The table lists the formation energy, density and mean nearest-neighbour distance of 13 crystals that contain tantalum, all calculated with optB88-vdW in VASP.

| crystal | formation energy (eV/atom) | density (g/cm³) | mean nearest-neighbour distance (Å) |
|---|---|---|---|
| TaIr3 (P6_3/mmc) | -0.681 | 20.692 | 2.76 |
| Ta3Pt (Pm-3n) | -0.402 | 17.536 | 2.67 |
| Ta3Ru (Cmcm) | -0.233 | 15.804 | 2.79 |
| TaNbW2 (C2/c) | -0.058 | 15.718 | 2.79 |
| TaWMoN3 (R3) | -0.721 | 13.227 | 2.20 |
| TaCo2Ru (P4/mmm) | -0.240 | 12.822 | 2.63 |
| TaNbRu2 (P4/mmm) | -0.266 | 12.261 | 2.72 |
| TiTaWN3 (Pm) | -1.259 | 12.195 | 2.17 |
| TaNi3 (P6_3/mmc) | -0.355 | 12.043 | 2.53 |
| TaP (WC type) | -0.915 | 10.957 | 2.55 |
| TaVN2 (P4/mmm) | -1.135 | 10.794 | 2.15 |
| Ti2Ta (P3m1) | 0.071 | 8.861 | 2.74 |
| TaSnS4 (P-6m2) | -0.711 | 5.550 | 2.56 |

Ti2Ta has the highest formation energy in the table, 0.071 eV/atom, and TiTaWN3 has the lowest formation energy, -1.259 eV/atom. The formation energy and the mean nearest-neighbour distance mostly go up together in this table. The tendency fails for TaCo2Ru against TaIr3: the formation energy of TaCo2Ru is higher (-0.240 eV/atom versus -0.681 eV/atom), and still its mean nearest-neighbour distance is smaller (2.63 Å versus 2.76 Å). The mean formation energy comes to -1.038 eV/atom for the 3 crystals that contain nitrogen, against -0.379 eV/atom for the rest.